For 10 crystals that contain zinc I calculated the effective hole mass and volume per atom with PBE+U, using VASP 6.6.1. The results are in the table. The mean atomic mass was derived from the formula rather than from the runs.

| crystal | hole mass (mₑ) | mean atomic mass (u) | volume per atom (Å³) |
|---|---|---|---|
| ZnTe (zinc blende) | 0.20 | 96.5 | 29.222 |
| ZnPbSeS (P3m1) | 0.53 | 95.9 | 28.136 |
| Zn2TeSe (P3m1) | 0.24 | 84.3 | 26.188 |
| ZnPbS2 (P3m1) | 0.62 | 84.2 | 26.408 |
| Zn2TeS (R3m) | 0.24 | 72.6 | 24.376 |
| Zn2SeS (P3m1) | 0.36 | 60.4 | 21.456 |
| ZnGeN2 (R-3m) | 0.68 | 41.5 | 9.678 |
| Zn2SiSnO6 (R3) | 2.16 | 37.4 | 10.340 |
| MgZnO2 (P-6m2) | 1.08 | 30.4 | 11.244 |
| Li6ZnS4 (P6_3mc) | 0.73 | 21.4 | 16.105 |

The smallest effective hole mass belonged to ZnTe (0.20 mₑ) and the largest effective hole mass to Zn2SiSnO6 (2.16 mₑ). There was a general tendency for a higher mean atomic mass to go with a smaller effective hole mass. ZnPbSeS and Zn2TeS did not fit this. The mean atomic mass of ZnPbSeS was higher (95.9 u against 72.6 u), but its effective hole mass was larger, 0.53 mₑ against 0.24 mₑ. Taking only the 3 crystals that contain tellurium, I got a mean effective hole mass of 0.23 mₑ. The others gave a mean of 0.88 mₑ.